This table contains 6 crystals of space group I-4m2 with their volume per atom, minimum optical phonon frequency and lattice parameter c, calculated with PBE+D3(BJ) in VASP 6.6.1.

```
crystal   volume per atom (Å³)  min. optical phonon at Γ (cm⁻¹)  c (Å)
Al3SbAs2                  24.8                               68  17.47
Ti2SiO2                   15.7                              -75  16.69
Ge2CO2                    12.2                              162  12.41
Si2CO2                    10.7                              266  12.39
Pb2CO2                    16.5                               27  12.15
Sn2CO2                    14.6                               89  11.84
```

Crystals with a larger volume per atom tend to have a lower minimum optical phonon frequency. One exception: volume per atom is 24.8 Å³ for Al3SbAs2 and 15.7 Å³ for Ti2SiO2, while minimum optical phonon frequency is 68 cm⁻¹ for Al3SbAs2 and -75 cm⁻¹ for Ti2SiO2, so the minimum optical phonon frequency of Al3SbAs2 is higher despite its larger volume per atom.

For Si2CO2 266 cm⁻¹, Ge2CO2 162 cm⁻¹, Sn2CO2 89 cm⁻¹, Pb2CO2 27 cm⁻¹, where only one element changes down its group, each step lowers minimum optical phonon frequency. The highest minimum optical phonon frequency in the table is that of Si2CO2 (266 cm⁻¹), the lowest that of Ti2SiO2 (-75 cm⁻¹). A negative entry in a phonon frequency column stands for an imaginary frequency and marks the corresponding structure as unstable in this form.